For this numerical experiment the electron affinity and ionisation energy of 11 films with (11-20) faces were calculated with WC, using SIESTA 5.4.2, and the results are collected in the following table. The crystal structures were taken from an earlier relaxation with PBEsol.

<table>
<tr><th>crystal</th><th>crystal structure</th><th>film</th><th>electron affinity (eV)</th><th>ionisation energy (eV)</th></tr>
<tr><td>CaCd2As2(11-20)</td><td>P-3m1</td><td>8.7 Å</td><td>3.6</td><td>4.2</td></tr>
<tr><td>Al2TeC(11-20)</td><td>R3m</td><td>5.4 Å</td><td>4.2</td><td>4.2</td></tr>
<tr><td>Li3AgPCl(11-20)</td><td>R3m</td><td>7.1 Å</td><td>2.4</td><td>4.3</td></tr>
<tr><td>CdSnTe2(11-20)</td><td>R-3m</td><td>8.7 Å</td><td>4.3</td><td>4.4</td></tr>
<tr><td>SnPb4TeSe4(11-20)</td><td>R3m</td><td>8.7 Å</td><td>3.7</td><td>4.6</td></tr>
<tr><td>Ga5SbAs4(11-20)</td><td>R3m</td><td>8.1 Å</td><td>3.9</td><td>4.8</td></tr>
<tr><td>Ga2CO(11-20)</td><td>R3m</td><td>6.6 Å</td><td>4.9</td><td>5.1</td></tr>
<tr><td>CdSiN2(11-20)</td><td>R3m</td><td>4.7 Å</td><td>4.5</td><td>5.1</td></tr>
<tr><td>Ga3AlAs4(11-20)</td><td>P3m1</td><td>6.0 Å</td><td>4.5</td><td>5.3</td></tr>
<tr><td>MgCdTe2(11-20)</td><td>P3m1</td><td>6.9 Å</td><td>3.1</td><td>5.6</td></tr>
<tr><td>LiNbO3(11-20)</td><td>R3c</td><td>10.3 Å</td><td>3.8</td><td>6.9</td></tr>
</table>

In the present set, the electron affinity varies without any clear dependence on the ionisation energy.